Worked example: density and mean nearest-neighbour distance of crystals that contain indium

For this exercise we take 6 crystals that contain indium and tabulate their density and mean nearest-neighbour distance, values that were calculated with PBEsol+SOC using the unnamed plane-wave code. The mean atomic mass is fixed by the formula, so it is not among the calculated results.

| crystal | mean atomic mass (u) | density (g/cm³) | mean nearest-neighbour distance (Å) |
|---|---|---|---|
| GaInAs2 (P3m1) | 83.6 | 5.47 | 2.501 |
| InGe (I-4m2) | 93.7 | 7.05 | 2.821 |
| Sc2In2As3N (I4/mmm) | 69.8 | 5.98 | 2.463 |
| GaInAs2 (P-4m2) | 83.6 | 5.48 | 2.512 |
| InAuTe2 (I-42d) | 141.7 | 7.24 | 2.734 |
| In2O (Pn-3m) | 81.9 | 6.44 | 2.175 |

The mean nearest-neighbour distance ranges from 2.175 Å for In2O up to 2.821 Å for InGe. Broadly speaking, the crystals with a larger mean nearest-neighbour distance are also those with a higher mean atomic mass, though the link is a tendency rather than a rule. A case that runs against it is InGe, whose mean nearest-neighbour distance of 2.821 Å exceeds the 2.734 Å of InAuTe2, while its mean atomic mass of 93.7 u is lower than the value for InAuTe2, 141.7 u.